Using the unnamed code with PBEsol, I calculated the c-axis Drude plasma energy, basal-plane product of resistivity and mean free path and formation energy of 7 crystals that contain titanium, and these are the values.

| crystal | structure | c-axis Drude plasma energy (eV) | basal-plane product of resistivity and mean free path (×10⁻¹⁶ Ω m²) | formation energy (eV/atom) |
|---|---|---|---|---|
| Ti3CN2 | I4/mmm | 5.2 | 7.28 | -1.620 |
| Ti2TaC3 | P-3m1 | 5.4 | 12.54 | -0.888 |
| TiTaAlRh | P4mm | 3.0 | 12.37 | -0.452 |
| TiWN | P4/nmm | 2.3 | 5.57 | -0.395 |
| Ti2AlAg | I4/mmm | 4.0 | 6.58 | -0.200 |
| TiTaCu | P4/nmm | 3.5 | 5.98 | -0.075 |
| TiAgRuW | P4mm | 2.1 | 11.59 | 0.033 |

The formation energy and the c-axis Drude plasma energy tend to run against each other: a higher formation energy mostly comes with a lower c-axis Drude plasma energy. Ti2AlAg and TiTaAlRh go against this. Ti2AlAg has the higher formation energy of the two (-0.200 eV/atom against -0.452 eV/atom), but its c-axis Drude plasma energy of 4.0 eV is higher than the 3.0 eV of TiTaAlRh. The highest formation energy I found is that of TiAgRuW (0.033 eV/atom). The lowest formation energy is that of Ti3CN2 (-1.620 eV/atom).